### Computed minimum direct gap, ionisation energy and electron affinity of selected films with (010) faces

For 8 films with (010) faces, minimum direct gap, ionisation energy and electron affinity were computed at the r2SCAN level using the unnamed code and are summarized in the table.

| crystal | crystal structure | film | minimum direct gap (eV) | ionisation energy (eV) | electron affinity (eV) |
|---|---|---|---|---|---|
| SiGeO4(010) | Cmmm | 12.3 Å | 3.178 | 8.13 | 4.97 |
| AlGa4InN6(010) | Cm | 14.7 Å | 2.097 | 6.20 | 4.10 |
| Al2SiGeO7(010) | Cm | 3.9 Å | 1.852 | 5.96 | 4.11 |
| BaSe2(010) | C2/c | 4.8 Å | 1.702 | 5.47 | 3.82 |
| Al2GaInSbAs3(010) | Cm | 8.3 Å | 1.699 | 5.29 | 3.94 |
| SrZnO2(010) | Pnma | 5.0 Å | 1.514 | 4.10 | 2.59 |
| Ag2O3(010) | Fdd2 | 12.9 Å | 0.520 | 6.80 | 6.43 |
| Cs6InAs3(010) | P2_1/m | 12.9 Å | 0.492 | 1.77 | 1.30 |

A higher ionisation energy is mostly accompanied by a larger electron affinity. SiGeO4(010) deviates from this trend: its ionisation energy (8.13 eV) exceeds that of Ag2O3(010) (6.80 eV), yet its electron affinity (4.97 eV) is smaller than that of Ag2O3(010) (6.43 eV). Among the listed crystals, ionisation energy is highest for SiGeO4(010) (8.13 eV) and lowest for Cs6InAs3(010) (1.77 eV). Averaged over the 3 crystals that contain indium, the ionisation energy is 4.42 eV. The other crystals average 6.09 eV.